The table below lists the defect formation energy and gap between filled and empty levels of 10 point defects in crystals that contain selenium, all calculated with PBE in VASP 6.6.1.

| crystal | crystal structure | defect | defect formation energy (eV) | gap between filled and empty levels (eV) |
|---|---|---|---|---|
| HgCdSe2 | R3m | Cd-on-Hg antisite, cell of 28 atoms | -0.836 | 0.000 |
| Cd3Te2Se | P3m1 | Cd vacancy (next to 4 Te), cell of 23 atoms | 2.472 | 0.000 |
| Zn5Se2S3 | Cm | Zn vacancy (site 5 of 5), cell of 29 atoms | 3.853 | 0.000 |
| PbSe | rock salt | Pb-on-Se antisite, cell of 32 atoms | 3.833 | 0.000 |
| MgPb3Se4 | R-3m | Pb interstitial, cell of 33 atoms | 2.961 | 0.104 |
| Pb2SeS | R-3m | S interstitial, cell of 29 atoms | 1.304 | 0.185 |
| Sc2TeSe2 | – | Se vacancy (6-fold site), sheet, cell of 34 atoms | 3.864 | 0.417 |
| HfSeS | – | Se-on-S antisite, sheet, cell of 36 atoms | 0.336 | 0.665 |
| Zn3Se2S | P3m1 | S interstitial, cell of 25 atoms | 1.970 | 1.028 |
| Pt4Se7S | – | Pt-on-Se antisite (site 1 of 5), sheet, cell of 24 atoms | 1.972 | 1.231 |

If we separate the 5 crystals that contain sulfur from the rest, the mean gap between filled and empty levels is 0.622 eV in the first group and 0.104 eV in the second. In this set of crystals, knowing the defect formation energy tells us little about the gap between filled and empty levels. The two show no clear connection.